**Ionisation energy, minimum direct gap and electron affinity across films with (010) faces**

For 10 films with (010) faces the table gives ionisation energy, minimum direct gap and electron affinity, each value calculated at the PBE0@PBE level with GPAW. The starting point is a set of structures relaxed with PBE, a different method from the one behind these results.

```
crystal          crystal structure                   film  ionisation energy (eV)  minimum direct gap (eV)  electron affinity (eV)
BaGa2As2(010)               P2_1/c                 15.2 Å                     4.8                      1.9                   3.089
Al2GaInN4(010)                  Cm                  4.9 Å                     6.5                      2.8                   3.693
InAlN2(010)                 Pmc2_1                  5.8 Å                     6.3                      3.1                   3.534
Ga5AsP4(010)                    Cm                  3.9 Å                     6.3                      3.4                   3.059
Na2Bi2TeS3(010)                 Cm                  4.2 Å                     5.8                      3.5                   2.313
Ta2O5(010)                    Cmmm                 19.7 Å                     7.2                      4.4                   3.776
Li3Zn2SbO6(010)               C2/m                  4.6 Å                     7.3                      4.5                   2.740
TaNbO5(010)                     Cm                  3.9 Å                     8.3                      5.4                   2.959
SiCO4(010)                      Cc                  7.8 Å                    10.3                      8.5                   1.809
CaF2(010)                        –  8 Å, F at the surface                    10.2                      8.7                   1.460
```

Looking across the table, a higher ionisation energy tends to come with a larger minimum direct gap. The tendency does not hold for every pair. Al2GaInN4(010) has the higher ionisation energy (6.5 eV against 5.8 eV for Na2Bi2TeS3(010)), yet its minimum direct gap of 2.8 eV is smaller than that of Na2Bi2TeS3(010), at 3.5 eV. The mean ionisation energy is 5.9 eV for the 3 crystals that contain gallium and 7.9 eV for all the rest. If you run down the column, SiCO4(010) has the highest ionisation energy at 10.3 eV, and BaGa2As2(010) has the lowest at 4.8 eV.